Outward shift of the neighbours and maximum shift of a host atom of indium vacancies, a worked exercise

For this exercise we take 8 indium vacancies and tabulate their outward shift of the neighbours and maximum shift of a host atom. Every value was calculated with r2SCAN, using VASP 6.6.1.

```
crystal	crystal structure	defect	mean outward shift of neighbours (Å)	max. shift of a host atom (Å)
AlInSbAs	P3m1	In vacancy (next to 4 Sb), cell of 35 atoms	-0.535	0.63
In4Sb3P	P-43m	In vacancy, cell of 31 atoms	-0.359	0.46
AlGaInSb3	P3m1	In vacancy, cell of 23 atoms	-0.359	0.41
Al2In2P3N	P3m1	In vacancy (next to 3 N and 1 P), cell of 31 atoms	0.238	0.40
Zn2In2S5	–	In vacancy (4-fold site), sheet, cell of 35 atoms	-0.218	0.38
GaInAs2	P-4m2	In vacancy, cell of 31 atoms	-0.282	0.33
In2O3	Ia-3	In vacancy (site 1 of 2), cell of 39 atoms	0.179	0.19
Li3In	I4/mmm	In vacancy, cell of 31 atoms	0.028	0.10
```

At one end of the range of outward shifts of the neighbours stands the In vacancy in Al2In2P3N, with 0.238 Å. At the other end is the In vacancy in AlInSbAs, with -0.535 Å. The maximum shift of a host atom and the outward shift of the neighbours broadly move in opposite directions: the crystals with a larger maximum shift of a host atom are, for the most part, those with a smaller outward shift of the neighbours. Compare the In vacancy in Al2In2P3N with the In vacancy in GaInAs2: the In vacancy in Al2In2P3N has the larger maximum shift of a host atom, 0.40 Å as against 0.33 Å, and yet its outward shift of the neighbours (0.238 Å) is larger than that of the In vacancy in GaInAs2 (-0.282 Å). If we group together the 3 crystals that contain antimony, their outward shifts of the neighbours average -0.418 Å. The other crystals average -0.011 Å.